**Crystals that contain antimony compared by Poisson's ratio and minimum direct gap**

This table holds calculated values of Poisson's ratio and minimum direct gap for 13 crystals that contain antimony. The calculations used PBE and were run in VASP. The mean atomic mass is not a result of the calculations. It follows directly from the formula.

| crystal | structure | Poisson's ratio | minimum direct gap (eV) | mean atomic mass (u) |
|---|---|---|---|---|
| TlSbTe2 | R-3m | 0.2449 | 0.17 | 145.34 |
| Sb4Te3Se3 | C2/m | 0.2157 | 0.21 | 110.68 |
| LuY2Ni3Sb3 | P3m1 | 0.2432 | 0.94 | 99.35 |
| GaAlSb2 | P-4m2 | 0.2449 | 0.35 | 85.06 |
| TlSbO3 | R-3 | 0.2526 | 2.48 | 74.83 |
| AlIn3SbP3 | Amm2 | 0.2723 | 0.17 | 73.27 |
| Ga3SbP2 | Imm2 | 0.2282 | 0.41 | 65.48 |
| Fe2SbAsS2 | Pc | 0.1877 | 0.73 | 62.08 |
| AlBSbAs | R3m | 0.2189 | 1.06 | 58.62 |
| Ca6SbPCl6 | P4/mmm | 0.2296 | 1.76 | 43.28 |
| KSbO3 | R-3 | 0.2882 | 2.81 | 41.77 |
| Al4SbP3 | P-43m | 0.2596 | 0.57 | 40.33 |
| Li3SbS4 | P-43m | 0.2417 | 2.66 | 33.85 |

No crystal in the table exceeds the Poisson's ratio of KSbO3, and none falls below that of Fe2SbAsS2. We find no clear link between the Poisson's ratio and the mean atomic mass for this set of crystals.